Calculations with r2SCAN in the unnamed plane-wave code provided the density, mean nearest-neighbour distance and band gap for the 11 crystals of space group Pmm2 that contain oxygen in the following table. Mean atomic masses were obtained from the formulas, not from the calculations.

| crystal | density (g/cm³) | mean atomic mass (u) | mean nearest-neighbour distance (Å) | band gap (eV) |
|---|---|---|---|---|
| KLaHf2O6 | 7.54 | 63.1 | 2.187 | 4.122 |
| TiNbPb2O6 | 8.40 | 65.1 | 2.093 | 0.000 |
| TaPb2BiO6 | 8.86 | 90.0 | 2.082 | 1.752 |
| LaNbPb2O6 | 7.04 | 74.2 | 2.081 | 2.197 |
| BaTi2PbO6 | 6.86 | 53.6 | 2.030 | 2.452 |
| ZrHf2TiO8 | 7.97 | 52.0 | 2.020 | 2.713 |
| HfTi2Pb3O9 | 8.59 | 69.3 | 2.019 | 2.448 |
| SrTi2PbO6 | 6.53 | 48.7 | 2.018 | 2.490 |
| CaTi2PbO6 | 5.62 | 43.9 | 1.960 | 2.809 |
| MgTi2PbO6 | 5.45 | 42.3 | 1.925 | 3.061 |
| Nb2O5 | 5.08 | 38.0 | 1.919 | 1.794 |

In general, a higher mean atomic mass goes with a larger mean nearest-neighbour distance in this table, though not in every case. This does not hold for LaNbPb2O6 and KLaHf2O6. The mean atomic mass of LaNbPb2O6 is higher (74.2 u against 63.1 u), while its mean nearest-neighbour distance is smaller (2.081 Å against 2.187 Å).

The mean nearest-neighbour distance ranges from 1.919 Å for Nb2O5 to 2.187 Å for KLaHf2O6. Replacing one element by the next heavier member of its group raises the mean nearest-neighbour distance each time: MgTi2PbO6 1.925 Å, CaTi2PbO6 1.960 Å, SrTi2PbO6 2.018 Å, BaTi2PbO6 2.030 Å.